Table of density of states near the Fermi level and distance to the site's neighbours for point defects in crystals that contain selenium

Calculated values of the density of states near the Fermi level and distance to the site's neighbours for 7 point defects in crystals that contain selenium are collected in the table. The calculations used GFN1-xTB in tblite.

| crystal | crystal structure | defect | DOS within 0.4 eV of the Fermi level (states/eV per atom) | mean distance to neighbours (Å) |
|---|---|---|---|---|
| PtSeS | – | 8.33% As, sheet | 0.176 | 2.4279 |
| NbMo3Se8 | Pmm2 | S-doped, cell of 24 atoms | 0.308 | 2.4624 |
| PtSe2 | – | 12.5% P, sheet | 0.351 | 2.3663 |
| NbSe2 | – | 12.5% P, sheet | 0.842 | 2.3870 |
| ZrTiSe4 | – | 25% Al, sheet | 0.854 | 2.5188 |
| NbSeS | – | 8.33% Ta, sheet | 0.933 | 2.5289 |
| TiSe2 | – | 8.33% Sc, sheet | 1.091 | 2.5209 |

At the top of the range of distance to the site's neighbours is NbSeS with 8.33% Ta with 2.5289 Å. At the bottom is PtSe2 with 12.5% P with 2.3663 Å. On the whole, the density of states near the Fermi level is higher where the distance to the site's neighbours is larger. Against this tendency, PtSeS with 8.33% As has a larger distance to the site's neighbours than PtSe2 with 12.5% P (2.4279 Å against 2.3663 Å) and still a lower density of states near the Fermi level (0.176 states/eV per atom against 0.351 states/eV per atom).